All values in the table were calculated with SCAN using VASP 6.6.1. They cover the density of states near the Fermi level and density of 11 crystals that contain sulfur.

```
crystal         structure  DOS within 0.2 eV of the Fermi level (states/eV per atom)  density (g/cm³)
TiS2             P4_2/mnm                                                      0.072             3.17
KNbS3    cubic perovskite                                                      0.380             3.33
ScS             rock salt                                                      0.513             3.61
Al2TeS             P4/mmm                                                      0.327             4.16
CrCS               Pmn2_1                                                      0.634             4.73
SnS              P4_2/mmc                                                      0.507             4.77
MoS2               rutile                                                      0.589             4.82
SbS             NiAs type                                                      0.442             5.65
NiS             NiAs type                                                      0.643             5.78
VPbS3    cubic perovskite                                                      0.612             5.90
NdS             rock salt                                                      1.071             6.15
```

The highest density belongs to NdS and the lowest density to TiS2. The density follows the density of states near the Fermi level in most cases: a higher density of states near the Fermi level, a higher density. The trend does not hold for CrCS compared with SbS. With a density of states near the Fermi level of 0.634 states/eV per atom against 0.442 states/eV per atom, CrCS still has the lower density, 4.73 g/cm³ against 5.65 g/cm³.